# Crystals of four elements: volume per atom and density

For 10 crystals of four elements, the volume per atom and density given here were computed with PBEsol, using Quantum ESPRESSO 7.5. The column of mean atomic masses is derived from the formulas and is independent of the calculations.

| crystal | volume per atom (Å³) | density (g/cm³) | mean atomic mass (u) |
|---|---|---|---|
| Pb4TeSe2S (Pmm2) | 29.11 | 8.17 | 143 |
| Sr2HfTaO6 (I4/m) | 13.11 | 7.99 | 63 |
| Al6NiRh2Ru3 (Cmmm) | 12.96 | 7.79 | 61 |
| ZrTi2NbGe4 (Pmmm) | 16.58 | 7.14 | 71 |
| BaLa2Cu2O6 (I4/mmm) | 13.75 | 7.00 | 58 |
| CrFeCo2N4 (Cm) | 9.33 | 6.27 | 35 |
| Y4Zr3HfO14 (R-3m) | 12.87 | 6.05 | 47 |
| HfTi2VO8 (P-1) | 10.68 | 5.87 | 38 |
| GaInSbAs (I2_12_12_1) | 28.22 | 5.61 | 95 |
| Cs2NaSbCl6 (P4/mmm) | 30.99 | 3.34 | 62 |

- On the whole, the mean atomic mass follows the volume per atom. Where the volume per atom is larger, the mean atomic mass is usually higher too.
- Not every pair follows it, however. For Cs2NaSbCl6 the volume per atom is 30.99 Å³ and for ZrTi2NbGe4 it is 16.58 Å³, so Cs2NaSbCl6 has the larger volume per atom, but its mean atomic mass of 62 u is lower than the 71 u found for ZrTi2NbGe4.
- Averaged over the 4 crystals that contain oxygen, the volume per atom is 12.60 Å³, against 21.20 Å³ for the rest.